Table of density and volume per atom for crystals of four elements

For each of 12 crystals of four elements, the table records the density and volume per atom as calculated with PET-OMat-S+D3(BJ) in UPET 0.3.1.

| crystal | structure | density (g/cm³) | volume per atom (Å³) |
|---|---|---|---|
| Ga5InBi3As3 | P3m1 | 6.39 | 28.49 |
| Sr2TiSnO6 | I4/m | 5.71 | 12.73 |
| KScSn2O6 | Amm2 | 5.12 | 13.54 |
| Zn2CdSe2S | Imm2 | 5.12 | 23.43 |
| BaCaTi2O6 | P4/mmm | 5.03 | 12.18 |
| Y2Sc3Al3N8 | Cm | 4.68 | 11.22 |
| Cs6ZnSnSe6 | Cm | 4.29 | 40.25 |
| Rb2IBrO6 | R3m | 4.23 | 18.60 |
| Ti2Cd2P3Cl3 | C2/m | 4.22 | 20.46 |
| K4Mg3NiF12 | Im-3m | 3.29 | 13.00 |
| NaLaMg4P4 | P2/m | 2.96 | 21.50 |
| H15C14SO | P-1 | 1.35 | 9.20 |

Sorting the crystals by density leaves the volume per atom without any clear pattern. Density is the mean atomic mass divided by the volume per atom. With mass in u and volume in Å³, multiplying the quotient by 1.6605 gives the density in g/cm³.

Cs6ZnSnSe6 and Ti2Cd2P3Cl3 have almost the same density (4.29 g/cm³ and 4.22 g/cm³), but their volumes per atom differ clearly: 40.25 Å³ against 20.46 Å³. The density is highest for Ga5InBi3As3 and lowest for H15C14SO, the two values being 6.39 g/cm³ and 1.35 g/cm³.